Calculations with HSE06@PBE, carried out in GPAW 26.7.0, give the electron affinity, minimum direct gap and ionisation energy of the 8 films that contain antimony listed below. Prior to the calculations reported here, each structure was relaxed with PBE.

| crystal | crystal structure | film | electron affinity (eV) | minimum direct gap (eV) | ionisation energy (eV) |
|---|---|---|---|---|---|
| Al3SbAs2(11-20) | P3m1 | 4.2 Å | 3.398 | 2.5 | 5.833 |
| NaSbSeS(11-20) | R3m | 10.2 Å | 3.461 | 1.6 | 5.024 |
| Al3Sb2As(11-20) | P3m1 | 6.4 Å | 4.694 | 0.8 | 5.388 |
| NaSb(001) | P2_1/c | 5.6 Å | 2.273 | 1.7 | 3.939 |
| Ga3Sb2As(110) | – | 13 Å, As at the surface | 4.049 | 0.8 | 4.854 |
| LiSbSe2(010) | Cm | 11.4 Å | 4.141 | 1.1 | 5.266 |
| SrLiSbS3(010) | P2_1/c | 12.4 Å | 3.578 | 2.0 | 5.557 |
| Ga4In2SbAsP4(100) | – | 8 Å, Sb at the surface | 3.557 | 1.9 | 5.348 |

Where the minimum direct gap is larger, the electron affinity is mostly smaller. Against this trend, SrLiSbS3(010) has a larger minimum direct gap than NaSbSeS(11-20) (2.0 eV and 1.6 eV), but an electron affinity that is larger, 3.578 eV as opposed to 3.461 eV.